## Calculated maximum shift of a host atom and defect formation energy of point defects in crystals that contain germanium

For 16 point defects in crystals that contain germanium, the maximum shift of a host atom and defect formation energy were calculated with PBEsol using the unnamed plane-wave code. The results are tabulated below.

```
crystal     crystal structure                                                     defect  max. shift of a host atom (Å)  defect formation energy (eV)
CdAg2GeTe4                I-4                        Cd-on-Ge antisite, cell of 32 atoms                          0.195                         0.088
SiGe                     C2/c                        Ge-on-Si antisite, cell of 32 atoms                          0.056                         0.267
RhGe                     Pnma                        Ge-on-Rh antisite, cell of 32 atoms                          0.318                         0.652
Zr3GeO8                  Cmmm                           H interstitial, cell of 25 atoms                          0.288                         0.666
HfNiGe           half-Heusler                          Ni interstitial, cell of 25 atoms                          0.076                         0.794
Ta2SiGe                  Pmm2                        Ta-on-Ge antisite, cell of 32 atoms                          0.208                         0.822
TiSiGe                   P2/c                        Ti-on-Si antisite, cell of 24 atoms                          0.141                         0.854
Ge3Sn                    P3m1                           H interstitial, cell of 37 atoms                          0.465                         1.005
SrAlGe                  P-6m2                               Sr vacancy, cell of 23 atoms                          0.615                         2.476
W4Si7Ge                  Amm2        W vacancy (next to 3 Ge and 7 Si), cell of 35 atoms                          0.168                         2.623
PdGe                     Pnma                           B interstitial, cell of 33 atoms                          0.273                         2.684
Si5GeN8                    Pm                  N vacancy (site 3 of 8), cell of 27 atoms                          0.143                         3.384
NbWSi3Ge                   Pm        W vacancy (next to 4 Ge and 6 Si), cell of 23 atoms                          0.140                         3.687
Ti2SiGeO8                Immm  O vacancy (next to 1 Ge, 1 Si and 1 Ti), cell of 35 atoms                          0.646                         4.433
Ca2GeO4                P2_1/c          Ge-on-Ca antisite (site 2 of 2), cell of 28 atoms                          0.452                         4.815
Si2GeN4                    Pm                 Ge vacancy (site 1 of 2), cell of 41 atoms                          0.134                         9.389
```

Sorting by the maximum shift of a host atom did not bring the defect formation energy into any clear order here. Across the table, the defect formation energy ranged from 0.088 eV for the Cd-on-Ge antisite in CdAg2GeTe4 to 9.389 eV for the Ge vacancy in Si2GeN4.

Defect energies were given for neutral defects, with atoms exchanged against the pure elements.